We calculated the density, lattice parameter a and band gap of 6 crystals of space group Amm2. The method was rSCAN, and the program was GPAW 26.7.0. The results are in the table.

| crystal | density (g/cm³) | a (Å) | band gap (eV) |
|---|---|---|---|
| In4As3P | 5.373 | 4.2751 | 0.3 |
| Ga4As3P | 4.978 | 3.9806 | 1.2 |
| Al4As3P | 3.391 | 3.9785 | 1.6 |
| Al4AsP3 | 2.718 | 3.9070 | 1.7 |
| AlGa3P4 | 3.641 | 3.8736 | 1.9 |
| Ti5NiSi2B | 4.910 | 3.3521 | 0.0 |

Of all the crystals, In4As3P reached the highest density: 5.373 g/cm³. Al4AsP3 had the lowest density: 2.718 g/cm³. Band gap and density tended to move in opposite directions. A larger band gap usually came with a lower density. Compare In4As3P with Ti5NiSi2B. The band gap of In4As3P was 0.3 eV, that of Ti5NiSi2B was 0.0 eV. The density came to 5.373 g/cm³ and 4.910 g/cm³. So the density of In4As3P was higher, against the tendency. The mean density was 3.250 g/cm³ for the 3 crystals that contain aluminium. It was 5.087 g/cm³ for all other crystals. In Al4As3P 3.391 g/cm³, Ga4As3P 4.978 g/cm³, In4As3P 5.373 g/cm³, one element moved down its group. The density rose without a break.